Volume per atom, band gap and Young's modulus of selected crystals of three elements

The table below lists volume per atom, band gap and Young's modulus for 12 crystals of three elements, calculated with r2SCAN+rVV10 in VASP 6.6.1.

| crystal | structure | volume per atom (Å³) | band gap (eV) | Young's modulus (GPa) |
|---|---|---|---|---|
| ZrSiO4 | I-4m2 | 11.35 | 3.8 | 172.20 |
| Zr3SnO8 | R-3 | 11.52 | 3.8 | 271.51 |
| HfGeN2 | R-3m | 12.61 | 0.3 | 268.08 |
| KTaO3 | cubic perovskite | 12.68 | 2.6 | 338.08 |
| TiAlRu2 | Heusler | 13.81 | 0.0 | 269.66 |
| AlRu2Mo | Heusler | 14.00 | 0.0 | 266.06 |
| SiSnC2 | P-6m2 | 17.03 | 0.7 | 99.73 |
| LaHS | P4/nmm | 18.01 | 0.3 | 113.23 |
| Ge2SeS | Pmc2_1 | 22.30 | 1.2 | 53.70 |
| HfSnS4 | P-3m1 | 22.64 | 1.4 | 62.21 |
| Al3SbAs2 | I-4m2 | 24.80 | 1.4 | 99.48 |
| RbCdCl3 | cubic perovskite | 27.84 | 2.5 | 43.95 |

There is an inverse tendency between volume per atom and Young's modulus. Where the volume per atom is larger, the Young's modulus is mostly lower. KTaO3 goes against this: its volume per atom is larger than that of ZrSiO4 (12.68 Å³ against 11.35 Å³), yet its Young's modulus is higher (338.08 GPa against 172.20 GPa).